**Calculated formation energies for crystals of space group Imma**

The table below lists the formation energies of 7 crystals of space group Imma, which I calculated with PBE in VASP. I did not calculate the mean atomic mass. It is fixed by the formula of each crystal.

| crystal | mean atomic mass (u) | formation energy (eV/atom) |
|---|---|---|
| Li2NiP2O7 | 21 | -2.0521 |
| Ag2BrCl | 83 | -0.4122 |
| In2CO | 64 | 0.0721 |
| Zr2CN | 52 | -1.3911 |
| W2TeO9 | 53 | -1.6902 |
| HfCoNi | 99 | -0.4146 |
| Zr2CO | 53 | -1.7927 |

I get the highest formation energy for In2CO, at 0.0721 eV/atom, and the lowest formation energy for Li2NiP2O7, at -2.0521 eV/atom. On the whole, the formation energy is higher where the mean atomic mass is higher. HfCoNi and In2CO go against this. HfCoNi has the higher mean atomic mass of the two, 99 u compared with 64 u, but its formation energy, -0.4146 eV/atom, is lower than the 0.0721 eV/atom of In2CO.